For 10 films with (11-20) faces, the minimum direct gap and ionisation energy were calculated with LDA, using GPAW 26.7.0. The results are given in the table below.

```json
[
  {"crystal": "K2BrCl(11-20)", "crystal structure": "R-3m", "film": "8.8 Å", "minimum direct gap (eV)": 4.07, "ionisation energy (eV)": 5.9},
  {"crystal": "K2ICl(11-20)", "crystal structure": "R-3m", "film": "9.1 Å", "minimum direct gap (eV)": 3.64, "ionisation energy (eV)": 5.5},
  {"crystal": "ZnTe(11-20)", "crystal structure": "wurtzite", "film": "4.2 Å", "minimum direct gap (eV)": 2.67, "ionisation energy (eV)": 5.8},
  {"crystal": "GaP(11-20)", "crystal structure": "wurtzite", "film": "7.7 Å", "minimum direct gap (eV)": 1.81, "ionisation energy (eV)": 5.7},
  {"crystal": "Zn2CdTe3(11-20)", "crystal structure": "P3m1", "film": "6.5 Å", "minimum direct gap (eV)": 1.65, "ionisation energy (eV)": 5.4},
  {"crystal": "AlIn2Sb3(11-20)", "crystal structure": "P3m1", "film": "4.5 Å", "minimum direct gap (eV)": 1.33, "ionisation energy (eV)": 5.1},
  {"crystal": "LiBSe2(11-20)", "crystal structure": "P3m1", "film": "8.8 Å", "minimum direct gap (eV)": 1.26, "ionisation energy (eV)": 4.6},
  {"crystal": "HfSiC2(11-20)", "crystal structure": "P3m1", "film": "6.7 Å", "minimum direct gap (eV)": 1.18, "ionisation energy (eV)": 4.1},
  {"crystal": "GaInSb2(11-20)", "crystal structure": "P3m1", "film": "8.8 Å", "minimum direct gap (eV)": 1.15, "ionisation energy (eV)": 5.0},
  {"crystal": "GeSn(11-20)", "crystal structure": "R-3m", "film": "8.5 Å, H-capped", "minimum direct gap (eV)": 0.54, "ionisation energy (eV)": 4.6}
]
```

In most cases, a larger minimum direct gap goes together with a higher ionisation energy. One exception: LiBSe2(11-20) has a larger minimum direct gap than GaInSb2(11-20) (1.26 eV against 1.15 eV), while the ionisation energy of LiBSe2(11-20) is lower (4.6 eV against 5.0 eV). The highest ionisation energy in the table belongs to K2BrCl(11-20) (5.9 eV), and the lowest belongs to HfSiC2(11-20) (4.1 eV).